### A comparison of mean nearest-neighbour distance and longitudinal speed of sound among crystals of space group Fm-3m

The entries of the following table give the mean nearest-neighbour distance and longitudinal speed of sound of 9 crystals of space group Fm-3m, as computed with PBE in VASP 6.6.1. These calculations do not settle whether every crystal listed can be made, and some of them have so far existed only on paper.

```
crystal	mean nearest-neighbour distance (Å)	longitudinal speed of sound (km/s)
Cs2GaTlF6	2.2977	3.114
Fe3Co	2.4639	6.221
Cs2HfCl6	2.7606	2.024
Ba2ZrTiO6	2.2019	6.880
Cs2PbCl6	2.8531	1.948
Rb2CdHgF6	2.4483	3.796
Ba2TiSnO6	2.1936	6.500
Rb2HfCl6	2.7323	2.248
K2HfCl6	2.7140	2.564
```

The mean nearest-neighbour distance and the longitudinal speed of sound broadly move in opposite directions. Where the mean nearest-neighbour distance is larger, the longitudinal speed of sound is usually lower. A counterexample is provided by Fe3Co, whose mean nearest-neighbour distance of 2.4639 Å is larger than the 2.2977 Å of Cs2GaTlF6, while its longitudinal speed of sound of 6.221 km/s is higher than that of Cs2GaTlF6, which is 3.114 km/s. At 6.880 km/s, the longitudinal speed of sound of Ba2ZrTiO6 is highest among these crystals, and at 1.948 km/s, that of Cs2PbCl6 is lowest. For K2HfCl6 2.564 km/s, Rb2HfCl6 2.248 km/s, Cs2HfCl6 2.024 km/s, each step down the group of the varying element lowers the longitudinal speed of sound. For the 4 crystals that contain chlorine, the longitudinal speed of sound averages 2.196 km/s. The remaining entries average 5.302 km/s.